**Calculated outward shift of the neighbours, defect formation energy and maximum shift of a host atom of point defects in crystals that contain hafnium**

For 8 point defects in crystals that contain hafnium, the table gives the outward shift of the neighbours, defect formation energy and maximum shift of a host atom. The calculations used r2SCAN+D3(BJ) as implemented in the unnamed code.

```
crystal         crystal structure                                             defect  mean outward shift of neighbours (Å)  defect formation energy (eV)  max. shift of a host atom (Å)
Hf2TeSe2S                    P3m1   S-on-Se antisite (site 1 of 2), cell of 24 atoms                                   0.0                         -0.45                           0.02
Hf2TaSnS8                    P3m1  Sn-on-Hf antisite (site 1 of 2), cell of 48 atoms                                   0.0                          4.42                           0.03
Hf2SnSe3S3                   P3m1   Se-on-S antisite (site 1 of 3), cell of 63 atoms                                   0.0                          0.51                           0.03
HfTaTeSe3                      Pm         Se vacancy (site 4 of 6), cell of 23 atoms                                  -0.1                          3.94                           0.09
Hf3SnSe8                    P-3m1                       Hf vacancy, cell of 35 atoms                                   0.0                          8.22                           0.13
Hf2PtS6                     P-3m1                       Hf vacancy, cell of 35 atoms                                   0.0                          9.80                           0.16
Hf2Te3S                      C2/m         Hf vacancy (8-fold site), cell of 35 atoms                                   0.3                          5.32                           0.33
Hf3Sn3Te4Se2S6                 P3                       Hf vacancy, cell of 35 atoms                                   0.1                          5.41                           1.52
```

The Hf vacancy in Hf2PtS6 has the highest defect formation energy, at 9.80 eV, and the S-on-Se antisite in Hf2TeSe2S the lowest, at -0.45 eV. The defect formation energy and the maximum shift of a host atom tend to rise together. Compare the Hf vacancy in Hf3SnSe8 and the Hf vacancy in Hf2Te3S. The defect formation energy is 8.22 eV for the Hf vacancy in Hf3SnSe8 and 5.32 eV for the Hf vacancy in Hf2Te3S. The maximum shift of a host atom of the Hf vacancy in Hf3SnSe8, 0.13 Å, is nevertheless smaller than that of the Hf vacancy in Hf2Te3S, 0.33 Å. Crystals that contain selenium (5 of them) have a mean defect formation energy of 3.53 eV, compared with 6.51 eV for the others. We consider neutral defects only. The energies assume that atoms are exchanged with the pure elements.